The table lists the mean nearest-neighbour distance and formation energy of 10 crystals that contain silicon, calculated with PET-OMAD-S in UPET. The mean atomic mass needs no calculation beyond the formula.

```
crystal      structure  mean nearest-neighbour distance (Å)  mean atomic mass (u)  formation energy (eV/atom)
MgZn2Si3N6        P31m                                 1.78                  26.9                      −0.745
Hf7NbSi8          Pmmm                                 2.67                  97.9                      −0.517
Hf2SiC          P4/mmm                                 2.49                  99.3                      −0.411
WMoSi2Ge2         P4mm                                 2.62                  80.2                      −0.310
SiGe4SnN8           Pm                                 1.82                  39.2                      −0.246
Zn4SiSn3As8         C2                                 2.44                  77.8                      −0.128
Hf3Si5Ge4C4         Pm                                 2.10                  63.4                      −0.048
Si11Sn            Pmm2                                 2.37                  35.6                       0.041
HgSiN2             R3m                                 1.85                  64.2                       0.062
Si2GeC          Pmn2_1                                 2.02                  35.2                       0.125
```

Of all entries, Hf7NbSi8 has the largest mean nearest-neighbour distance (2.67 Å) and MgZn2Si3N6 the smallest (1.78 Å). As a rule, where the mean atomic mass is higher, the mean nearest-neighbour distance is larger too. Compare HgSiN2 with Si11Sn: mean atomic mass 64.2 u against 35.6 u, mean nearest-neighbour distance 1.85 Å against 2.37 Å. The mean atomic mass of HgSiN2 is higher, and still its mean nearest-neighbour distance is smaller.

The calculations do not settle whether these crystals can be made, and some of them have never existed outside paper.